For 11 crystals of four elements, the effective electron mass and band gap were computed at the LAK level with VASP. The results are collected in the table. Structural relaxation was carried out in advance with PBEsol. The mean atomic mass is not a result of the calculations but follows directly from the formula. Calculations of this kind do not show whether all of these crystals can be made. Some of them exist only on paper.

| crystal | structure | mean atomic mass (u) | electron mass (mₑ) | band gap (eV) |
|---|---|---|---|---|
| Cd3HgTe2S2 | Cm | 107.1 | 0.09 | 0.6 |
| AgAuRe2O8 | I-4 | 67.1 | 0.99 | 1.4 |
| ZrHf2SnO8 | Immm | 57.9 | 0.64 | 3.5 |
| RbYMg4As4 | P2/m | 57.1 | 0.37 | 1.3 |
| AlCuW2O8 | P2 | 48.9 | 2.26 | 0.9 |
| Sr2ZrSnO6 | P4/m | 48.1 | 0.46 | 4.4 |
| SrTiIn2O6 | R32 | 46.1 | 1.28 | 2.1 |
| Y3Sc2In3O12 | R3 | 44.7 | 0.43 | 3.9 |
| AlGa2InO6 | P-3m1 | 37.7 | 0.29 | 3.1 |
| SiGe2SnO8 | P1 | 35.0 | 0.52 | 3.9 |
| Si2GeSnO8 | P1 | 31.3 | 0.55 | 3.8 |

No clear relation between the band gap and the effective electron mass is apparent in this table. The effective electron mass ranges from 0.09 mₑ for Cd3HgTe2S2 to 2.26 mₑ for AlCuW2O8.